# Crystals of space group Amm2 that contain nickel and their density of states near the Fermi level, formation energy and lattice parameter c

Calculations with PBE, run in Quantum ESPRESSO, provide the density of states near the Fermi level, formation energy and lattice parameter c of the 7 crystals of space group Amm2 that contain nickel listed below. Unlike the other columns, the mean atomic mass is determined by the formula alone and was not calculated.

| crystal | DOS within 0.2 eV of the Fermi level (states/eV per atom) | formation energy (eV/atom) | mean atomic mass (u) | c (Å) |
|---|---|---|---|---|
| Ti3NiPd2Ge3 | 0.56 | -0.669 | 70.34 | 6.434 |
| Zr2HfAl3Ni3 | 0.50 | -0.650 | 68.66 | 6.891 |
| Ti2TaNi3Ge3 | 0.56 | -0.557 | 74.52 | 6.291 |
| NiPdGe | 0.28 | -0.388 | 79.25 | 6.537 |
| NiPtGe | 0.28 | -0.323 | 108.80 | 6.526 |
| NiIrGe | 0.69 | -0.132 | 107.85 | 6.215 |
| Ni3Cu3Sn2 | 0.55 | -0.069 | 75.52 | 9.358 |

A higher density of states near the Fermi level is usually accompanied by a smaller lattice parameter c in this table. An exception is Ni3Cu3Sn2 compared with NiPtGe. Its density of states near the Fermi level is higher: 0.55 states/eV per atom versus 0.28 states/eV per atom. Its lattice parameter c is larger: 9.358 Å versus 6.526 Å.